The table lists the band gap and effective hole mass of 8 crystals of three elements, calculated with optB88-vdW in CP2K 2026.2. All structures used here had previously been relaxed with r2SCAN+D3(BJ).

```
crystal	structure	band gap (eV)	hole mass (mₑ)
Ga3InSe4	Cm	0.6	0.20
Ga5InTe6	Cm	0.9	0.37
W4SeS7	Cm	1.0	0.69
W2Se3S	Pmc2_1	1.0	0.82
Mo2Se3S	Pmn2_1	0.8	0.88
HfSnS4	P-3m1	1.1	0.88
Sb2S2O	C2/m	1.2	1.43
CaPbF4	P4/nmm	4.1	2.35
```

At the extremes of band gap stand CaPbF4 with 4.1 eV and Ga3InSe4 with 0.6 eV. On the whole, the effective hole mass rises with the band gap, though not in every case. A counterexample is W4SeS7, whose band gap of 1.0 eV is larger than the 0.8 eV of Mo2Se3S, while its effective hole mass, 0.69 mₑ, is smaller than the 0.88 mₑ found for Mo2Se3S. For the 4 crystals that contain selenium, the band gap averages 0.8 eV. The remaining crystals average 1.8 eV.